We run the unnamed code with r2SCAN on 6 crystals that contain yttrium and report their calculated elastic constant C33, longitudinal speed of sound and refractive index in the table.

| crystal | C33 (GPa) | longitudinal speed of sound (km/s) | long-wavelength refractive index |
|---|---|---|---|
| YScGaN3 (P3m1) | 396.9 | 7.286 | 2.914 |
| YGa2N3 (P-3m1) | 420.8 | 6.823 | 2.904 |
| YIn2N3 (P-3m1) | 330.9 | 6.377 | 2.903 |
| Y2S3 (P-3m1) | 81.7 | 4.929 | 2.511 |
| Y2O3 (P-3m1) | 183.3 | 6.308 | 2.028 |
| Y2O3 (R-3c) | 182.8 | 6.786 | 1.965 |

YScGaN3 shows the highest refractive index in the table (2.914), while Y2O3 (R-3c) shows the lowest (1.965). A higher elastic constant C33 tends to go with a higher refractive index in this set. YGa2N3 and YScGaN3 run against this tendency: YGa2N3 has the higher elastic constant C33 of the two (420.8 GPa against 396.9 GPa), yet its refractive index, 2.904, is lower than that of YScGaN3, 2.914. Splitting the table, we find a mean refractive index of 2.907 for the 3 crystals that contain nitrogen and of 2.168 for all others.